A table of effective electron mass and band gap for crystals of three elements

Here we look at 9 crystals of three elements. Their effective electron mass and band gap were calculated with r2SCAN, using the unnamed code, and are given in the table. The structures we used were relaxed beforehand with a different method, PBE. Only the mean atomic mass is not a calculated result here. It follows from the formula alone.

| crystal | electron mass (mₑ) | band gap (eV) | mean atomic mass (u) |
|---|---|---|---|
| InAuS3 (C2/c) | 0.602 | 0.7 | 81.6 |
| CuAg3Cl4 (R-3m) | 0.287 | 0.4 | 66.1 |
| Ga2CdS4 (I-4) | 0.232 | 2.6 | 54.3 |
| TaVO4 (Cmc2_1) | 1.662 | 1.2 | 49.3 |
| Ca2In2O5 (Ima2) | 0.346 | 1.4 | 43.3 |
| Si4PbC5 (R3m) | 0.371 | 0.7 | 38.0 |
| MgZn5O6 (P3m1) | 0.222 | 1.4 | 37.3 |
| CaGe2O5 (P-1) | 0.346 | 3.0 | 33.2 |
| Ca3Zn2O5 (R-3m) | 0.372 | 3.4 | 33.1 |

Knowing the band gap of a crystal in this table does not tell us much about its effective electron mass.